## Band gap and net spin moment per atom across crystals of three elements

The table lists the band gap and net spin moment per atom of 9 crystals of three elements, calculated with HSEsol in VASP 6.6.1. Prior to these calculations, all structures were relaxed using PBEsol. Mean atomic mass is included as a quantity fixed by the formula, independent of the calculations.

```
crystal          structure  mean atomic mass (u)  band gap (eV)  net moment per atom (μB)
MnCrTe2               Pmma                  90.5            0.0                     2.126
MnInF3                 R3m                  45.4            3.6                     1.000
Cr2CdSe4            spinel                  76.0            1.3                     0.857
MnHgTe2              P-3m1                 127.7            0.0                     0.778
CrAgS2               P-3m1                  56.0            1.4                     0.750
CsNiCl3           P6_3/mmc                  59.6            3.9                     0.400
Rb2MnF6              Fm-3m                  37.8            5.6                     0.333
NiCN2                 Cmcm                  24.7            3.0                     0.000
KNiF3     cubic perovskite                  31.0            6.0                     0.000
```

Separating the table into the 3 crystals that contain fluorine and the rest gives mean values of band gap of 5.1 eV and 1.6 eV, respectively. The table shows band gap and mean atomic mass moving in opposite directions: where the band gap is larger, the mean atomic mass is mostly lower. CsNiCl3 and NiCN2 run against this tendency. The band gap of CsNiCl3 is larger (3.9 eV against 3.0 eV), yet its mean atomic mass is higher (59.6 u against 24.7 u).